### Table of density of states near the Fermi level, formation energy and Fermi velocity for crystals that contain oxygen

For 6 crystals that contain oxygen, the density of states near the Fermi level, formation energy and Fermi velocity were calculated with r2SCAN+D3(BJ), using VASP, and the results are collected in the following table. The mean atomic mass is included for reference. It is derived from the formula, not from the calculations.

\begin{tabular}{lrrrrr}
\hline
crystal & structure & mean atomic mass (u) & DOS within 0.2 eV of the Fermi level (states/eV per atom) & formation energy (eV/atom) & mean Fermi velocity (×10⁵ m/s) \\
\hline
CuO2 & R-3m & 32 & 0.9 & -0.122 & 2.3 \\
GaCuO2 & I4mm & 41 & 0.5 & -0.963 & 3.6 \\
MoO2 & P-3m1 & 43 & 0.5 & -1.710 & 3.3 \\
ScAuO2 & P4/mmm & 68 & 0.5 & -1.543 & 2.6 \\
InAuO2 & P4/mmm & 86 & 0.4 & -0.379 & 2.6 \\
TlAgO2 & R-3m & 86 & 0.2 & -0.592 & 2.1 \\
\hline
\end{tabular}

On the whole, the crystals with the higher density of states near the Fermi level are those with the lower mean atomic mass. The density of states near the Fermi level is highest for CuO2, at 0.9 states/eV per atom, and lowest for TlAgO2, at 0.2 states/eV per atom.